The table below lists the band gap and electron affinity of 11 films with (100) faces that contain oxygen, all calculated with LDA in the unnamed code.

```
crystal         crystal structure    film  band gap (eV)  electron affinity (eV)
SiGeN2O(100)                 P2_1   9.5 Å            3.0                   3.995
BaBiClO2(100)                Cmcm   5.8 Å            2.5                   3.955
Sr2ZrTiO6(100)               I4/m   5.6 Å            3.6                   2.076
Bi2SeO2(100)               I4/mmm   3.9 Å            1.5                   3.679
ZrTi3O8(100)                 Cmmm   9.7 Å            1.6                   6.056
TiO2(100)                    C2/m  17.3 Å            2.8                   4.987
HfO2(100)                P4_2/nmc   5.3 Å            2.5                   2.378
Sr2HfSnO6(100)               I4/m   8.5 Å            2.6                   3.712
CeO2(100)                I4_1/amd   6.4 Å            1.7                   3.659
SiO2(100)                  rutile   8.4 Å            4.8                   4.103
ZrSi3O8(100)                 Cmmm   8.9 Å            2.0                   5.076
```

The electron affinity spans from 2.076 eV for Sr2ZrTiO6(100) up to 6.056 eV for ZrTi3O8(100). There is no obvious connection between the electron affinity and the band gap across these crystals.